For 6 crystals that contain indium I calculated the elastic constant C12, c-axis thermal expansion coefficient at 300 K, minimum optical phonon frequency and maximum zone-centre phonon frequency without LO shift with PBEsol in VASP 6.6.1. The results are in the table that follows.

```
crystal            C12 (GPa)  c-axis thermal expansion coefficient at 300 K (×10⁻⁶/K)  min. optical phonon at Γ (cm⁻¹)  max. phonon at Γ, no LO shift (cm⁻¹)
In4SbAs3 (P3m1)           39                                                      4.7                            27.45                                212.51
InTlS2 (R-3m)             38                                                     35.2                            46.51                                268.44
AlInO3 (P6_3/mmc)        152                                                      2.7                            91.03                                760.11
Li3In2 (R-3m)             16                                                     26.0                            98.26                                361.09
InO (I4/mmm)             104                                                      2.8                           131.20                                513.56
ScAlInN3 (P3m1)          134                                                      9.1                           131.93                                662.06
```

The elastic constant C12 ranges from 16 GPa for Li3In2 to 152 GPa for AlInO3. The data show a positive link between maximum zone-centre phonon frequency without LO shift and elastic constant C12, although some crystals may not follow it. I find that Li3In2 and In4SbAs3 break the tendency. Li3In2 has the higher maximum zone-centre phonon frequency without LO shift (361.09 cm⁻¹ to 212.51 cm⁻¹), while its elastic constant C12, 16 GPa, is lower than that of In4SbAs3, 39 GPa.